Tabulated are calculated change in volume per atom and substitution energy (PBE+D3(BJ), VASP 6.6.1) for 18 aluminium-doped crystals.

```json
[
  {"crystal": "VW2MoS8", "crystal structure": "Pmm2", "defect": "Al-doped, cell of 24 atoms", "change in volume (%)": 1.129, "substitution energy (eV)": 2.349},
  {"crystal": "ZrTiTe4", "crystal structure": "P2/m", "defect": "Al-doped, cell of 24 atoms", "change in volume (%)": 1.726, "substitution energy (eV)": 1.713},
  {"crystal": "MoSeS", "crystal structure": "P-6m2", "defect": "Al-doped, cell of 24 atoms", "change in volume (%)": 0.841, "substitution energy (eV)": 2.829},
  {"crystal": "SnO", "crystal structure": "P4/nmm", "defect": "Al-doped, cell of 32 atoms", "change in volume (%)": -2.492, "substitution energy (eV)": -1.205},
  {"crystal": "ZrNbTeS3", "crystal structure": "P3m1", "defect": "Al-doped, cell of 24 atoms", "change in volume (%)": 2.103, "substitution energy (eV)": 1.025},
  {"crystal": "CrSiTe3", "crystal structure": "R-3", "defect": "Al-doped, cell of 30 atoms", "change in volume (%)": -1.824, "substitution energy (eV)": 0.015},
  {"crystal": "NbMo3S8", "crystal structure": "Pmm2", "defect": "Al-doped, cell of 24 atoms", "change in volume (%)": 1.577, "substitution energy (eV)": 3.135},
  {"crystal": "ZrSn2Se5S", "crystal structure": "P3m1", "defect": "Al-doped, cell of 36 atoms", "change in volume (%)": -2.311, "substitution energy (eV)": -0.383},
  {"crystal": "PtSnSe2S2", "crystal structure": "P2/m", "defect": "Al-doped, cell of 24 atoms", "change in volume (%)": -1.293, "substitution energy (eV)": -0.886},
  {"crystal": "In4TeSe2S", "crystal structure": "P3m1", "defect": "Al-doped, cell of 32 atoms", "change in volume (%)": -1.138, "substitution energy (eV)": -0.303},
  {"crystal": "SnPb2I6", "crystal structure": "P3m1", "defect": "Al-doped, cell of 36 atoms", "change in volume (%)": -1.705, "substitution energy (eV)": 1.229},
  {"crystal": "TiSn3Se4S4", "crystal structure": "P3m1", "defect": "Al-doped, cell of 36 atoms", "change in volume (%)": -2.366, "substitution energy (eV)": -0.705},
  {"crystal": "Ti2Sn2SeS7", "crystal structure": "P3m1", "defect": "Al-doped, cell of 36 atoms", "change in volume (%)": -2.655, "substitution energy (eV)": -0.866},
  {"crystal": "WMoSe4", "crystal structure": "P-6m2", "defect": "Al-doped, cell of 24 atoms", "change in volume (%)": 1.231, "substitution energy (eV)": 2.896},
  {"crystal": "PtTeSe", "crystal structure": "P3m1", "defect": "Al-doped, cell of 27 atoms", "change in volume (%)": 0.940, "substitution energy (eV)": -0.178},
  {"crystal": "Sn4Se3S5", "crystal structure": "P3m1", "defect": "Al-doped, cell of 36 atoms", "change in volume (%)": -3.111, "substitution energy (eV)": -0.456},
  {"crystal": "TiSn2S6", "crystal structure": "C2/m", "defect": "Al-doped, cell of 27 atoms", "change in volume (%)": -3.789, "substitution energy (eV)": -0.938},
  {"crystal": "NbWS4", "crystal structure": "P-6m2", "defect": "Al-doped, cell of 24 atoms", "change in volume (%)": 0.177, "substitution energy (eV)": 2.421}
]
```

Al-doped ZrNbTeS3 has the largest change in volume per atom (2.103 %), Al-doped TiSn2S6 the smallest (−3.789 %). A higher substitution energy tends to go with a larger change in volume per atom. The trend does not hold for Al-doped MoSeS and Al-doped ZrNbTeS3: with a higher substitution energy (2.829 eV against 1.025 eV), Al-doped MoSeS has a smaller change in volume per atom (0.841 % against 2.103 %). Crystals that contain tin (8 in total) average −2.465 % in change in volume per atom, the others 0.676 %.

Defect energies are for neutral defects, with atoms exchanged with the pure elements.